Using GPAW 26.7.0, PBEsol calculations were carried out for 7 point defects in crystals that contain oxygen. The table holds their calculated gap between filled and empty levels and maximum atomic spin moment.

```
crystal     crystal structure                                                                 defect  gap between filled and empty levels (eV)  max. spin moment of an atom (μB)
SiO2                       C2                                              P-doped, cell of 24 atoms                                     1.214                              0.31
CuCrO2                   C2/m                                             Sc-doped, cell of 32 atoms                                     1.160                              2.58
SnO2                   rutile                           25% N, +3% biaxial strain in the (001) plane                                     0.365                              0.31
ZrO2                 P4_2/nmc  Zr vacancy, −1.2% biaxial strain in the (001) plane, cell of 23 atoms                                     0.130                              0.40
BaSrMgTeO6              F-43m                                           Te vacancy, cell of 39 atoms                                     0.000                              0.50
Sc2Ti2O7                 C2/m                                                                 25% Mg                                     0.000                              0.09
AlFeBi2O6                  R3                                             Ru-doped, cell of 40 atoms                                     0.000                              3.86
```

Across the entries, the gap between filled and empty levels and the maximum atomic spin moment varied without a clear pattern between them.